Values for longitudinal speed of sound and minimum direct gap of 11 crystals of space group I-4m2 come from PBEsol calculations run in VASP.

```
crystal	longitudinal speed of sound (km/s)	minimum direct gap (eV)
AlGa2P3	6.564	1.7
KLiCdTe2	2.663	1.3
In2BP3	5.501	0.3
Mg4CdSe3S2	4.675	2.0
AlIn2SbP2	4.646	0.4
SnSiO4	7.360	2.7
Mg3Te2Se	3.930	2.1
SiGe5	5.394	0.4
AlB2Sb3	5.296	0.2
Mg2Cd3Se5	3.855	1.2
AlIn2AsP2	5.049	0.9
```

SnSiO4 tops the table in longitudinal speed of sound with 7.360 km/s, while KLiCdTe2 sits at the bottom with 2.663 km/s. The longitudinal speed of sound says little about the minimum direct gap here.